Given below are change in volume per atom and distance to the site's neighbours of 11 point defects in crystals that contain phosphorus, as calculated with PBEsol using VASP.

| crystal | crystal structure | defect | change in volume (%) | mean distance to neighbours (Å) |
|---|---|---|---|---|
| GaIn4As3P2 | R3m | 16.7% Te | 3.2 | 2.8766 |
| In6As5P | Pm | Sb-doped, cell of 24 atoms | 1.8 | 2.7616 |
| TaNbAsP | Imm2 | 11.1% Sn | 1.1 | 2.6904 |
| BaPd2AsP | P4/mmm | 25% S | -0.6 | 2.5584 |
| AlGa3P4 | Pmm2 | Sn-doped, cell of 32 atoms | 1.3 | 2.5120 |
| In2AsP | R3m | Zn-doped, cell of 28 atoms | -2.0 | 2.4221 |
| AlGa2InP4 | I-42m | Zn-doped, cell of 32 atoms | -1.7 | 2.3609 |
| NiSi3P4 | I-42m | Au-doped, cell of 32 atoms | 1.9 | 2.3551 |
| AlPS4 | I-4 | 20% Ge | 0.3 | 2.2154 |
| B3PN2 | P3m1 | 12.5% O | 2.7 | 1.9498 |
| B4PN3 | Pmm2 | Si-doped, cell of 32 atoms | -0.2 | 1.9076 |

Of all entries, GaIn4As3P2 with 16.7% Te has the largest change in volume per atom (3.2 %) and Zn-doped In2AsP the smallest (-2.0 %). The change in volume per atom and the distance to the site's neighbours vary independently of each other in this set, as far as can be seen.